### Crystals of space group I4/mmm, with calculated formation energy and density of states near the Fermi level

Values of formation energy and density of states near the Fermi level for 6 crystals of space group I4/mmm. They were calculated in the unnamed plane-wave code with r2SCAN+D3(BJ)+SOC. The mean atomic mass is given for reference. It follows directly from the formula.

```json
[
  {"crystal": "TiNb2CN2", "mean atomic mass (u)": 46, "formation energy (eV/atom)": -1.2591, "DOS within 0.2 eV of the Fermi level (states/eV per atom)": 0.33},
  {"crystal": "ZrNb2CN2", "mean atomic mass (u)": 53, "formation energy (eV/atom)": -1.1968, "DOS within 0.2 eV of the Fermi level (states/eV per atom)": 0.37},
  {"crystal": "W2Mo3", "mean atomic mass (u)": 131, "formation energy (eV/atom)": 0.0013, "DOS within 0.2 eV of the Fermi level (states/eV per atom)": 0.48},
  {"crystal": "Nb2VCN2", "mean atomic mass (u)": 46, "formation energy (eV/atom)": -1.0094, "DOS within 0.2 eV of the Fermi level (states/eV per atom)": 0.48},
  {"crystal": "Ta2Mo3", "mean atomic mass (u)": 130, "formation energy (eV/atom)": -0.2048, "DOS within 0.2 eV of the Fermi level (states/eV per atom)": 0.52},
  {"crystal": "Nb2Mo3", "mean atomic mass (u)": 95, "formation energy (eV/atom)": -0.1331, "DOS within 0.2 eV of the Fermi level (states/eV per atom)": 0.52}
]
```

There is a tendency here. Crystals with a higher formation energy usually have a higher density of states near the Fermi level. Compare W2Mo3 with Ta2Mo3. W2Mo3 has the higher formation energy (0.0013 eV/atom against -0.2048 eV/atom), but its density of states near the Fermi level is lower (0.48 states/eV per atom against 0.52 states/eV per atom). The 3 crystals that contain molybdenum have a mean density of states near the Fermi level of 0.51 states/eV per atom. The others have a mean density of states near the Fermi level of 0.39 states/eV per atom.